Indium-doped crystals that contain oxygen: substitution energy and change in volume per atom

For 10 indium-doped crystals that contain oxygen, the table gives the substitution energy and change in volume per atom. These are calculated values, obtained with PBEsol in the unnamed plane-wave code.

```
crystal,crystal structure,defect,substitution energy (eV),change in volume (%)
La2Ti2O7,Cmc2_1,"In-doped, cell of 44 atoms",7.16,1.324
MgSiO3,Cmcm,"In-doped, cell of 60 atoms",6.54,3.483
CaSO4,Cmcm,"In-doped, cell of 48 atoms",6.18,0.982
La2MgGeO6,R-3,"In-doped, cell of 40 atoms",3.70,3.196
Mg2GeO4,spinel,"In-doped, cell of 56 atoms",3.21,2.144
ZrTiPb2O6,Pmm2,"In-doped, cell of 40 atoms",1.13,-0.107
Zn4SiSnO8,I-4,"In-doped, cell of 28 atoms",0.80,1.600
MgZnCdO3,Cm,"In-doped, cell of 36 atoms",0.23,2.151
K6MnO4,P6_3mc,"In-doped, cell of 44 atoms",0.14,3.096
BiVO4,I4_1/a,"In-doped, cell of 24 atoms",0.02,-3.490
```

If we sort the crystals by substitution energy, their change in volume per atom follows no clear pattern. Of all the crystals in the table, In-doped La2Ti2O7 has the highest substitution energy, 7.16 eV, and In-doped BiVO4 the lowest, 0.02 eV. All defects here are neutral. Their energies are given for atoms exchanged with the pure elements.